**Density, maximum zone-centre phonon frequency without LO shift and mean nearest-neighbour distance in a set of crystals of space group P3m1**

The table lists 12 crystals of space group P3m1. For each, it gives the density, maximum zone-centre phonon frequency without LO shift and mean nearest-neighbour distance. All values were calculated with GFN1-xTB in tblite 0.8.0.

```
crystal,density (g/cm³),"max. phonon at Γ, no LO shift (cm⁻¹)",mean nearest-neighbour distance (Å)
Ge6SnPb,5.84,213.65,2.562
Si2GeSn3,4.84,392.94,2.533
GaIn5P6,4.45,364.04,2.541
Al4SbAs2P,3.81,453.61,2.408
SiGe11,4.74,315.00,2.497
Al6AsP5,2.53,430.66,2.397
Ge15Pb,5.33,234.07,2.521
Si4Ge3Sn5,4.71,488.96,2.525
NbWMo2Se8,8.01,300.50,2.550
Si6Ge3Sn2C5,4.61,743.66,2.065
NbSi3Ge2C2,4.70,774.09,2.130
Si3Ge3PbC,5.01,737.21,2.285
```

Compare the maximum zone-centre phonon frequency without LO shift with the mean nearest-neighbour distance. Crystals with a higher maximum zone-centre phonon frequency without LO shift mostly have a smaller mean nearest-neighbour distance. This is a tendency, not a rule. GaIn5P6 and Ge15Pb break this trend. GaIn5P6 has the higher maximum zone-centre phonon frequency without LO shift of the two, 364.04 cm⁻¹ against 234.07 cm⁻¹. Yet its mean nearest-neighbour distance is larger: 2.541 Å against 2.521 Å.

The mean maximum zone-centre phonon frequency without LO shift is 751.65 cm⁻¹ for the 3 crystals that contain carbon. It is 354.83 cm⁻¹ for the remaining ones. NbSi3Ge2C2 has the highest maximum zone-centre phonon frequency without LO shift in the table, at 774.09 cm⁻¹. Ge6SnPb has the lowest, at 213.65 cm⁻¹.